# Calculated values: refractive index, band gap, effective hole mass and formation energy of crystals of space group Amm2

Calculations with PBE in VASP 6.6.1 supplied the refractive index, band gap, effective hole mass and formation energy of the 13 crystals of space group Amm2 shown in the table.

| crystal | long-wavelength refractive index | band gap (eV) | hole mass (mₑ) | formation energy (eV/atom) |
|---|---|---|---|---|
| Li2TaNbO6 | 1.82 | 3.4 | 3.32 | -2.5473 |
| Mg2ZnCdO4 | 1.96 | 1.5 | 2.46 | -1.8968 |
| Sr2Bi2BrClO4 | 2.05 | 3.2 | 2.86 | -2.0058 |
| Ca2ZrTiO6 | 2.08 | 3.0 | 1.71 | -3.1591 |
| CsRbAu2Se2 | 2.08 | 1.7 | 0.86 | -0.7761 |
| TaSbO5 | 2.18 | 1.0 | 2.03 | -2.0265 |
| Sr2HfTiO6 | 2.19 | 2.8 | 1.37 | -3.2612 |
| NbInPb2O6 | 2.37 | 2.7 | 0.78 | -1.8054 |
| BaCaTi2O6 | 2.38 | 2.3 | 1.35 | -3.1200 |
| Ag5PS4Cl2 | 2.50 | 1.3 | 1.43 | -0.2922 |
| TiGeO3 | 2.54 | 2.1 | 0.76 | -2.2009 |
| PbTiO3 | 2.65 | 2.2 | 0.50 | -2.3226 |
| Al2Ga2AsP3 | 3.14 | 1.4 | 0.24 | -0.4897 |

A higher refractive index tends to go with a smaller effective hole mass, although not in every case. Take Ag5PS4Cl2 and CsRbAu2Se2. The refractive index of Ag5PS4Cl2 is higher, 2.50 against 2.08, but its effective hole mass, 1.43 mₑ, is larger than that of CsRbAu2Se2, 0.86 mₑ. Averaged over the 10 crystals that contain oxygen, the refractive index is 2.22, compared with 2.57 for the remaining entries.